**Calculated minimum direct gaps of crystals of space group P-1**

Values of minimum direct gaps for 10 crystals of space group P-1 are given below. They were calculated with GPAW at the HSE06@PBE level. Relaxation of the structures was done earlier with PBEsol, not with the method used here. The mean atomic mass needs no calculation. It is fixed by the formula.

```
crystal     minimum direct gap (eV)  mean atomic mass (u)
Si4GeC                          1.2                  32.8
RuP4                            2.1                  45.0
KLi4NbO5                        6.1                  21.8
Na4TeO5                         4.0                  30.0
In8SiGeO16                      2.8                  49.0
LaBN2                           3.7                  44.4
SrC2                            3.8                  37.2
K2SnSe3                         2.5                  72.3
La3GeI5                         0.9                 124.9
Na2SnSe3                        2.0                  66.9
```

Where the mean atomic mass is higher, the minimum direct gap is mostly smaller. The tendency does not hold for In8SiGeO16 and Si4GeC. Here In8SiGeO16 has the higher mean atomic mass, 49.0 u against 32.8 u, but a larger minimum direct gap, 2.8 eV against 1.2 eV. Mean minimum direct gap: 4.3 eV for the 3 crystals that contain oxygen, 2.3 eV for the rest. The largest minimum direct gap is found for KLi4NbO5, with 6.1 eV. The smallest is found for La3GeI5, with 0.9 eV.